**Crystals that contain oxygen: minimum direct gaps**

The table below gives the minimum direct gaps of 16 crystals that contain oxygen, calculated with LDA+U in SIESTA 5.4.2. Before these calculations, the structures had been relaxed with r2SCAN, which is not the method used for the values here. The mean atomic mass in the table is not a calculated result. It follows directly from the chemical formula.

| crystal | structure | minimum direct gap (eV) | mean atomic mass (u) |
|---|---|---|---|
| ZrAl2PbO6 | P4/mmm | 2.619 | 44.84 |
| Ti2InAgO6 | I-42m | 1.344 | 41.44 |
| ZrTiPb2O6 | Pmm2 | 2.674 | 64.95 |
| TiMnO3 | R3c | 2.202 | 30.16 |
| ZrTiPb2O6 | P4mm | 2.803 | 64.95 |
| ZrTiPb2O6 | R3m | 2.809 | 64.95 |
| Ba2SrSn3O9 | P4/mmm | 1.142 | 57.49 |
| Ba2SrTi3O9 | P4/mmm | 2.396 | 43.32 |
| Si2GeSnO8 | P-1 | 2.378 | 31.29 |
| TiAl2PbO6 | P4/mmm | 1.116 | 40.50 |
| HfTiPb2O6 | Fm-3m | 2.461 | 73.68 |
| SrCaTi2O6 | I-42m | 2.419 | 31.94 |
| Ti2SnPb3O9 | Pm | 2.497 | 65.34 |
| Ba2TiSnO6 | P4/mmm | 2.659 | 53.72 |
| ZrHfTi2O8 | Cm | 3.715 | 41.12 |
| SiO2 | P6_3/mmc | 6.024 | 20.03 |

The minimum direct gap and the mean atomic mass of these crystals do not follow each other in any clear way. If we sort the table by minimum direct gap, SiO2 comes out on top with 6.024 eV and TiAl2PbO6 at the bottom with 1.116 eV.